In what follows, 7 point defects in crystals that contain germanium are compared by their maximum gap near the Fermi level, maximum atomic spin moment, distance to the site's neighbours and change in volume per atom, all calculated with r2SCAN+rVV10 in the unnamed code.

```
crystal    crystal structure                      defect  max. gap near the Fermi level (eV)  max. spin moment of an atom (μB)  mean distance to neighbours (Å)  change in volume (%)
GeSe                    Pnma  Mn-doped, cell of 32 atoms                                1.04                               4.4                             2.56                 −0.83
GeTe                     R3m                    6.25% Fe                                0.39                               3.4                             2.92                 −0.98
GeO2                  P3_121  Ni-doped, cell of 27 atoms                                1.42                               2.1                             1.79                  0.01
Ge3N4                 P6_3/m                    4.17% Ni                                0.96                               1.9                             1.86                  0.31
GeSe2                  I-42d  Bi-doped, cell of 48 atoms                                0.74                               0.3                             2.72                  0.51
CaTiGeO5                C2/c  Bi-doped, cell of 32 atoms                                1.28                               0.3                             2.09                  2.29
La2MgGeO6                R-3  Sb-doped, cell of 70 atoms                                3.94                               0.2                             2.07                  2.14
```

With 2.29 %, Bi-doped CaTiGeO5 has the largest change in volume per atom in the table, and GeTe with 6.25% Fe has the smallest, at −0.98 %. Broadly, the maximum atomic spin moment and the change in volume per atom move in opposite directions, with some exceptions. Against this tendency, Mn-doped GeSe has a larger maximum atomic spin moment than GeTe with 6.25% Fe (4.4 μB against 3.4 μB) but a larger change in volume per atom (−0.83 % against −0.98 %). Among the 3 crystals that contain oxygen, the mean change in volume per atom is 1.48 %, compared with −0.25 % for the remaining ones.